**Calculated volume per atom and longitudinal speed of sound for crystals that contain niobium**

Listed below are 18 crystals that contain niobium with their volume per atom and longitudinal speed of sound, as calculated with PET-OMat-S in UPET.

| crystal | structure | volume per atom (Å³) | longitudinal speed of sound (km/s) |
|---|---|---|---|
| Hf2TaNb2CN4 | Cm | 11.444 | 6.070 |
| TiNbCu2 | Pmmm | 14.711 | 4.997 |
| Nb5W3 | Cmm2 | 17.413 | 4.742 |
| ZrHfNb2N4 | Cmmm | 11.462 | 6.654 |
| NbCo2 | cubic Laves | 12.646 | 6.166 |
| NbCr4C5 | R-3m | 9.096 | 8.024 |
| TiNbAl3RhRu4 | Amm2 | 14.389 | 6.338 |
| Nb4FeS8 | F-43m | 19.585 | 4.740 |
| TaNb3N4 | Pmm2 | 11.071 | 7.967 |
| NbC | zinc blende | 14.369 | 6.597 |
| NbW2Mo | Pmmm | 16.522 | 5.283 |
| NbMoN2 | P-6m2 | 10.467 | 8.203 |
| Sc2TaNbRu4Si4 | Pm | 15.468 | 6.145 |
| TaNbWC3 | Imm2 | 11.061 | 6.651 |
| NbFeN2 | P-4m2 | 11.731 | 4.404 |
| HfNb2WN4 | P2/m | 11.017 | 5.917 |
| TaNbAs2 | Imm2 | 17.750 | 5.400 |
| TiNbCo2 | P4/mmm | 13.605 | 5.777 |

The table showed a tendency for crystals of higher longitudinal speed of sound to have a smaller volume per atom. Compared with NbFeN2, Sc2TaNbRu4Si4 had a higher longitudinal speed of sound, 6.145 km/s against 4.404 km/s, but a larger volume per atom, 15.468 Å³ against 11.731 Å³, contrary to the tendency. Of the crystals listed, Nb4FeS8 had the largest volume per atom, 19.585 Å³, and NbCr4C5 had the smallest volume per atom, 9.096 Å³. The 6 crystals that contain nitrogen had a mean volume per atom of 11.199 Å³, the others a mean of 14.718 Å³.

Calculations of this kind did not show whether all of these crystals can be made, and some of them exist only on paper.